Entries: 8 point defects in crystals that contain tantalum. Columns: substitution energy and density of states near the Fermi level, as calculated with r2SCAN in VASP.

| crystal | crystal structure | defect | substitution energy (eV) | DOS within 0.4 eV of the Fermi level (states/eV per atom) |
|---|---|---|---|---|
| TaNb3N4 | Cm | C-doped, cell of 24 atoms | 1.9 | 0.25 |
| BaSrTa2O6 | P4/mmm | Cl-doped, cell of 40 atoms | 5.4 | 0.25 |
| TaNb3AsP3 | Cm | Ge-doped, cell of 24 atoms | 1.9 | 0.27 |
| TiTaC2 | R-3m | Cl-doped, cell of 28 atoms | 2.0 | 0.27 |
| ZrTa4C5 | R-3m | Cl-doped, cell of 40 atoms | 2.4 | 0.28 |
| TiTa3Al2C2 | P3m1 | N-doped, cell of 32 atoms | -0.5 | 0.33 |
| Ta2CN | Cmc2_1 | O-doped, cell of 32 atoms | -1.9 | 0.47 |
| Ta4Ru3W | I4/mmm | Zr-doped, cell of 32 atoms | -0.5 | 0.77 |

The substitution energy ranges from -1.9 eV for O-doped Ta2CN to 5.4 eV for Cl-doped BaSrTa2O6. In most cases a higher density of states near the Fermi level comes with a lower substitution energy. Cl-doped ZrTa4C5 and C-doped TaNb3N4 run against this: Cl-doped ZrTa4C5 has the higher density of states near the Fermi level (0.28 states/eV per atom against 0.25 states/eV per atom), yet its substitution energy is higher, 2.4 eV against 1.9 eV. All defects are taken as neutral. Energies refer to exchange of atoms with the pure elements.